Below are calculated values of the density and mean nearest-neighbour distance for 17 crystals of space group Pmm2. The method is r2SCAN, and the program is VASP 6.6.1.

| crystal | density (g/cm³) | mean nearest-neighbour distance (Å) |
|---|---|---|
| CuIrMo2 | 13.02 | 2.6887 |
| Ni6PdPt | 11.45 | 2.4941 |
| TaWMo2As2P2 | 10.23 | 2.5002 |
| TaFePb2O6 | 9.43 | 2.0226 |
| Co7Ni | 9.22 | 2.4552 |
| Ta2Nb2AsP3 | 9.15 | 2.5424 |
| Lu4CoSn8 | 9.13 | 2.8793 |
| ZrTiW2Si4 | 8.24 | 2.5773 |
| Sc2NbPb4BiO12 | 8.23 | 2.0819 |
| ZrTiPb2O6 | 7.82 | 2.0393 |
| TiMoN2 | 7.27 | 2.1457 |
| In3Sb | 6.98 | 3.1278 |
| SiSnPbC | 6.69 | 2.3711 |
| In4PN3 | 6.22 | 2.2218 |
| Zr2AlAgO6 | 5.11 | 1.9886 |
| KGaTeO | 4.08 | 2.3213 |
| BaCaPI | 3.02 | 2.9357 |

The density does not follow the mean nearest-neighbour distance in any clear way in this table. At the top of the range in density stands CuIrMo2, with 13.02 g/cm³. At the bottom stands BaCaPI, with 3.02 g/cm³.